Calculated formation energy and volume per atom across crystals of four elements

Here we have 15 crystals of four elements. Their formation energy and volume per atom were computed with TPSS, using VASP.

```
crystal,formation energy (eV/atom),volume per atom (Å³)
Sr2HfTiO6 (P4/mmm),-3.305,13.13
Ba2HfTiO6 (Fm-3m),-3.296,13.76
BaCaTi2O6 (Amm2),-3.185,12.31
ZnAl4CdO8 (F-43m),-2.604,10.20
Rb2AlAuF6 (Fm-3m),-2.579,16.34
Sr2TiIrO6 (P4/mmm),-2.429,12.31
SiGe2SnO8 (Imm2),-1.914,9.93
TiRuSb2O6 (C2/m),-1.385,12.77
Ba2AlOsSe6 (Fm-3m),-0.852,25.32
Zn4TeSe2O (P-42m),-0.648,21.26
LiGaAuPt (F-43m),-0.434,15.28
LiGaAgPt (F-43m),-0.398,15.13
CdHgTeS (R3m),-0.246,31.44
GaIn5Sb3As3 (Cm),-0.129,31.38
Al2GaInSb4 (I-42m),-0.110,31.10
```

- The formation energy runs from -3.305 eV/atom for Sr2HfTiO6 up to -0.110 eV/atom for Al2GaInSb4.
- The volume per atom and the formation energy tend to go up together: where the volume per atom is larger, the formation energy is mostly higher as well.
- The tendency does not hold for Sr2HfTiO6 compared with SiGe2SnO8. Although the volume per atom of Sr2HfTiO6 is larger, at 13.13 Å³ against 9.93 Å³, its formation energy of -3.305 eV/atom is lower than the -1.914 eV/atom of SiGe2SnO8.